The table below lists the substitution energy and gap between filled and empty levels of 10 point defects in crystals that contain oxygen. All values were calculated with PBEsol in GPAW.

```
crystal,crystal structure,defect,substitution energy (eV),gap between filled and empty levels (eV)
Na2Mn3O7,P-1,"N-doped, cell of 24 atoms",3.58,0.2
ZnGeO3,R-3,"Cd-doped, cell of 40 atoms",0.96,2.2
BaSnO3,cubic perovskite,"Y-doped, cell of 35 atoms",-0.19,0.0
AlFeBi2O6,R3,"Cd-doped, cell of 40 atoms",1.25,0.0
Mg2GeSnO6,R3,"Bi-doped, cell of 40 atoms",3.54,0.0
Y2O3,R-3c,"La-doped, cell of 30 atoms",0.68,4.2
ZrHfSi2O8,I-4,"N-doped, cell of 24 atoms",4.96,0.9
TaNbO5,Pmc2_1,"Mo-doped, cell of 28 atoms",3.50,0.0
La2O3,C2/m,"N-doped, −1% biaxial strain in the (11-20) plane, cell of 30 atoms",5.34,0.3
ZrHfGe2O8,I-4m2,"In-doped, cell of 36 atoms",4.19,0.0
```

The values in the table do not show any clear tendency linking the gap between filled and empty levels with the substitution energy.

Each defect is treated as neutral, and its energy is taken with the pure elements as the source and destination of the exchanged atoms.